# Computed maximum gap near the Fermi level and change in volume per atom across point defects in crystals that contain tellurium

The table lists the maximum gap near the Fermi level and change in volume per atom of 6 point defects in crystals that contain tellurium. All values were calculated with rVV10 in the unnamed plane-wave code.

```json
[
  {"crystal": "GeSb2Te3S", "crystal structure": "R3m", "defect": "Au-doped, cell of 28 atoms", "max. gap near the Fermi level (eV)": 0.24, "change in volume (%)": -0.1},
  {"crystal": "ScGe2SbTe5", "crystal structure": "P3m1", "defect": "S-doped, cell of 36 atoms", "max. gap near the Fermi level (eV)": 0.32, "change in volume (%)": -1.1},
  {"crystal": "YSiTe3", "crystal structure": "P-31m", "defect": "Cl-doped, cell of 30 atoms", "max. gap near the Fermi level (eV)": 0.71, "change in volume (%)": -1.2},
  {"crystal": "GeSb4Te6S", "crystal structure": "P-3m1", "defect": "Cd-doped, cell of 48 atoms", "max. gap near the Fermi level (eV)": 0.32, "change in volume (%)": -0.8},
  {"crystal": "W4Te3Se5", "crystal structure": "Cm", "defect": "V-doped, cell of 24 atoms", "max. gap near the Fermi level (eV)": 0.60, "change in volume (%)": -0.5},
  {"crystal": "GeSb2Te4", "crystal structure": "R3m", "defect": "Lu-doped, cell of 28 atoms", "max. gap near the Fermi level (eV)": 0.29, "change in volume (%)": 0.1}
]
```

Of all entries, Lu-doped GeSb2Te4 shows the largest change in volume per atom, 0.1 %. At the other end is Cl-doped YSiTe3, with -1.2 %. A larger change in volume per atom usually goes with a smaller maximum gap near the Fermi level in this table. V-doped W4Te3Se5 goes against this. Its change in volume per atom is larger than that of S-doped ScGe2SbTe5 (-0.5 % against -1.1 %). Yet its maximum gap near the Fermi level is larger (0.60 eV against 0.32 eV).